### Table of lattice parameter b and mean nearest-neighbour distance: crystals of space group Fmm2 that contain silicon

Listed below are 14 crystals of space group Fmm2 that contain silicon together with their lattice parameter b and mean nearest-neighbour distance. The values come from HSE06 calculations performed in the unnamed plane-wave code.

<table>
<tr><th>crystal</th><th>b (Å)</th><th>mean nearest-neighbour distance (Å)</th></tr>
<tr><td>ZrHfTa2Si2</td><td>9.12</td><td>2.663</td></tr>
<tr><td>CdCu2SiSe2S2</td><td>7.97</td><td>2.283</td></tr>
<tr><td>V3MoSi2</td><td>8.08</td><td>2.468</td></tr>
<tr><td>Ta3MoSi2</td><td>8.60</td><td>2.576</td></tr>
<tr><td>MgCu2SiSe2S2</td><td>7.88</td><td>2.267</td></tr>
<tr><td>Ti3MoSi2</td><td>8.41</td><td>2.541</td></tr>
<tr><td>V3WSi2</td><td>8.10</td><td>2.467</td></tr>
<tr><td>Zr3MoSi2</td><td>8.85</td><td>2.683</td></tr>
<tr><td>TiTa3Si2</td><td>8.72</td><td>2.582</td></tr>
<tr><td>Cu2HgSiSe2S2</td><td>7.98</td><td>2.285</td></tr>
<tr><td>ZrTa3Si2</td><td>8.92</td><td>2.629</td></tr>
<tr><td>HfTa3Si2</td><td>8.89</td><td>2.623</td></tr>
<tr><td>Ta3WSi2</td><td>8.60</td><td>2.574</td></tr>
<tr><td>Ta3NbSi2</td><td>8.72</td><td>2.596</td></tr>
</table>

A larger lattice parameter b usually goes with a larger mean nearest-neighbour distance in this table. ZrTa3Si2 and Zr3MoSi2 run counter to this tendency. ZrTa3Si2 has the larger lattice parameter b of the two, 8.92 Å against 8.85 Å, but a smaller mean nearest-neighbour distance, 2.629 Å against 2.683 Å. A mean lattice parameter b of 7.94 Å is found for the 3 crystals that contain sulfur, against 8.64 Å for all other entries. The series TiTa3Si2 8.72 Å, ZrTa3Si2 8.92 Å, HfTa3Si2 8.89 Å shows no steady trend in the lattice parameter b as one element moves down its group.